Calculated values of mean nearest-neighbour distance, formation energy and density for crystals of space group Immm

For 12 crystals of space group Immm, the mean nearest-neighbour distance, formation energy and density were calculated with PBEsol using GPAW 26.7.0. The results are tabulated below.

\begin{tabular}{lrrr}
\hline
crystal & mean nearest-neighbour distance (Å) & formation energy (eV/atom) & density (g/cm³) \\
\hline
NiIr2 & 2.598 & -0.009 & 19.02 \\
AgAu2 & 2.868 & -0.048 & 16.30 \\
Pb3Se2S & 2.987 & -0.535 & 8.20 \\
CoPt2Si6 & 2.352 & -0.531 & 7.72 \\
LaY2Se3 & 2.858 & -1.908 & 6.28 \\
BaY2FeO5 & 2.202 & -2.823 & 6.20 \\
Zr2HfTiO8 & 2.015 & -3.366 & 6.17 \\
Zn3Se2S & 2.550 & -0.456 & 6.12 \\
MgZn2O3 & 2.116 & -1.835 & 5.86 \\
Cr2MoB12 & 1.823 & -0.278 & 4.75 \\
PbC3O8 & 1.505 & 0.324 & 4.67 \\
Ti3VO8 & 1.929 & -2.886 & 4.36 \\
\hline
\end{tabular}

NiIr2 had the highest density, at 19.02 g/cm³, and Ti3VO8 the lowest, at 4.36 g/cm³. A larger mean nearest-neighbour distance tended to go with a higher density. Pb3Se2S and NiIr2 went against this tendency. Pb3Se2S had the larger mean nearest-neighbour distance (2.987 Å against 2.598 Å), yet its density (8.20 g/cm³) was lower than that of NiIr2 (19.02 g/cm³). The mean nearest-neighbour distance hardly differed between AgAu2 (2.868 Å) and LaY2Se3 (2.858 Å), while the density did: 16.30 g/cm³ against 6.28 g/cm³.